The table lists density and mean nearest-neighbour distance for 10 crystals that contain tin, calculated with rigid-ion Morse in LAMMPS 22 Jul 2025. Unlike the other columns, mean atomic mass is taken from the formula rather than calculated.

```
crystal    structure  density (g/cm³)  mean nearest-neighbour distance (Å)  mean atomic mass (u)
Ti2GeSnO8         P3            2.453                               1.7648                  34.6
SrSnO3          Cmcm            6.331                               2.1657                  50.9
ZrSnO4        P2_1/c            6.667                               2.0744                  45.7
BaFe2SnO6        R32            6.444                               2.0156                  46.4
SnO2          P6_422            3.471                               1.9159                  50.2
SnSiO4        P4_122            2.606                               1.7070                  35.1
ZrSn3O8           Cm            5.586                               1.9882                  47.9
BaSnO3        I4/mcm            7.192                               2.2335                  60.8
TiSnO4         P-3m1            2.454                               1.8208                  38.4
Ti2SnO6         C222            2.766                               1.7941                  34.5
```

The density is mostly higher where the mean nearest-neighbour distance is larger. Compare Ti2GeSnO8 with SnSiO4. With 1.7648 Å, Ti2GeSnO8 has the larger mean nearest-neighbour distance (against 1.7070 Å), yet its density of 2.453 g/cm³ is lower than the 2.606 g/cm³ of SnSiO4. The largest mean nearest-neighbour distance belongs to BaSnO3 (2.2335 Å), the smallest to SnSiO4 (1.7070 Å).